Below are 14 crystals of three elements. The density and mean nearest-neighbour distance shown for them are PET-MAD-S 1.6 results from UPET. The mean atomic mass needs no calculation of this kind. You can read it off the formula.

```
crystal   structure  density (g/cm³)  mean nearest-neighbour distance (Å)  mean atomic mass (u)
Li6AlSn5       P3m1             4.56                                2.884                    55
Ti6GaIn       P-6m2             5.71                                2.868                    59
Ga3AlAs4      Pm-3m             5.94                                2.656                    67
LaAu2Si2     I4/mmm            10.04                                2.635                   118
AlIn5As6       P3m1             5.29                                2.591                    88
CsPbF3         Amm2             5.92                                2.556                    79
ScInN2         Pmm2             6.53                                2.260                    47
LaLuO3         Pnma             8.32                                2.232                    72
BaPbF6         R-3m             5.97                                2.167                    57
ScGaN2         P2/m             5.70                                2.142                    36
GaB4P5           Cm             3.40                                2.003                    27
HgGeN2         P3m1             9.07                                1.940                    75
SnSiO4       C222_1             3.57                                1.678                    35
KBH4          F-43m             1.24                                1.481                     9
```

In the table, LaAu2Si2 has the highest density. That value is 10.04 g/cm³. At the other end sits KBH4, with 1.24 g/cm³. The density and the mean atomic mass tend to move together. A higher density usually comes with a higher mean atomic mass. There can be exceptions. Compare ScInN2 with AlIn5As6. The density is 6.53 g/cm³ for ScInN2 and 5.29 g/cm³ for AlIn5As6. The mean atomic mass is 47 u for ScInN2 and 88 u for AlIn5As6. So here the trend breaks, since the mean atomic mass of ScInN2 is lower. Density is mean atomic mass over volume per atom. AlIn5As6 has the heavier atoms. But its volume per atom is 27.5 Å³, against 11.9 Å³ for ScInN2. That difference is big enough to make AlIn5As6 less dense than ScInN2.